### Calculated mean nearest-neighbour distance and formation energy of crystals that contain carbon

Calculations with PBEsol in the unnamed code give the mean nearest-neighbour distance and formation energy for the 10 crystals that contain carbon in the table below. We include the mean atomic mass for reference. It comes from the chemical formula, not from the calculations.

| crystal | mean nearest-neighbour distance (Å) | formation energy (eV/atom) | mean atomic mass (u) |
|---|---|---|---|
| Zr2GaC (P6_3/mmc) | 2.4511 | -0.80 | 66.05 |
| Zr2SiC (R-3m) | 2.4245 | -0.79 | 55.64 |
| HfWSnC (R3m) | 2.3569 | -0.32 | 123.26 |
| Ta2Nb3MoC6 (P3m1) | 2.2061 | -0.54 | 67.39 |
| V2W3C5 (P-6m2) | 2.1439 | -0.21 | 71.35 |
| Ti3CN2 (C2/m) | 2.1061 | -1.62 | 30.60 |
| Ga4C3 (R-3m) | 2.0051 | 0.50 | 44.99 |
| TiSi8SnC10 (R3m) | 1.9010 | -0.06 | 25.57 |
| Si4GeC5 (R3m) | 1.8903 | -0.13 | 24.50 |
| ZnC6 (P6/mmm) | 1.7406 | 0.19 | 19.64 |

There is a tendency for the mean atomic mass and the mean nearest-neighbour distance to rise together: crystals with a higher mean atomic mass usually have a larger mean nearest-neighbour distance. One exception: V2W3C5 has a higher mean atomic mass than Zr2SiC (71.35 u against 55.64 u), while its mean nearest-neighbour distance is smaller (2.1439 Å against 2.4245 Å). Of all the crystals in the table, Zr2GaC has the largest mean nearest-neighbour distance, 2.4511 Å, and ZnC6 the smallest, 1.7406 Å.